### Point defects in crystals that contain tungsten: change in volume per atom, density of states near the Fermi level and distance to the site's neighbours

Below are 15 point defects in crystals that contain tungsten with their change in volume per atom, density of states near the Fermi level and distance to the site's neighbours. The values come from r2SCAN calculations run in the unnamed plane-wave code.

| crystal | crystal structure | defect | change in volume (%) | DOS within 0.4 eV of the Fermi level (states/eV per atom) | mean distance to neighbours (Å) |
|---|---|---|---|---|---|
| W3Si5Ge | Fmm2 | As-doped, cell of 27 atoms | 0.95 | 0.15 | 2.6661 |
| TiW2MoO8 | Cm | 12.5% N | 5.08 | 0.16 | 1.9656 |
| ThWB4 | Cmmm | Fe-doped, cell of 24 atoms | -0.79 | 0.24 | 2.4418 |
| WN | P6_3/mmc | Nb-doped, cell of 32 atoms | 0.40 | 0.31 | 2.2606 |
| HfWO4 | Pc | N-doped, cell of 24 atoms | 0.37 | 0.35 | 2.0116 |
| W | bcc | Hf-doped, cell of 32 atoms | 0.71 | 0.39 | 2.7917 |
| VWN2 | Pmm2 | Nb-doped, cell of 32 atoms | 1.61 | 0.44 | 2.1649 |
| IrWO4 | I4_1md | 25% Sb | 3.31 | 0.45 | 2.1548 |
| ZrWMo2Si4 | Pmm2 | Ag-doped, cell of 32 atoms | 0.24 | 0.46 | 2.5827 |
| W6MoN7 | P-6m2 | 14.3% Cl | 9.29 | 0.47 | 2.6933 |
| WMo | C2/m | Ta-doped, cell of 24 atoms | 0.47 | 0.49 | 2.7595 |
| WGe | P2_13 | 25% P | -2.02 | 0.54 | 2.8270 |
| W2Mo3Si3 | Ibam | Bi-doped, cell of 32 atoms | 3.19 | 0.58 | 2.7164 |
| Pt2WMo | Pmm2 | Pb-doped, cell of 32 atoms | 1.55 | 0.58 | 2.8621 |
| TiTaW2 | P2/m | 6.25% Bi | 1.58 | 0.94 | 3.0428 |

In most pairs of crystals, the one with the larger distance to the site's neighbours also has the higher density of states near the Fermi level. As-doped W3Si5Ge and IrWO4 with 25% Sb go against this. Although As-doped W3Si5Ge has the larger distance to the site's neighbours of the two (2.6661 Å and 2.1548 Å), its density of states near the Fermi level of 0.15 states/eV per atom is lower than the 0.45 states/eV per atom of IrWO4 with 25% Sb. Among these crystals, TiTaW2 with 6.25% Bi has the highest density of states near the Fermi level (0.94 states/eV per atom) and As-doped W3Si5Ge the lowest density of states near the Fermi level (0.15 states/eV per atom).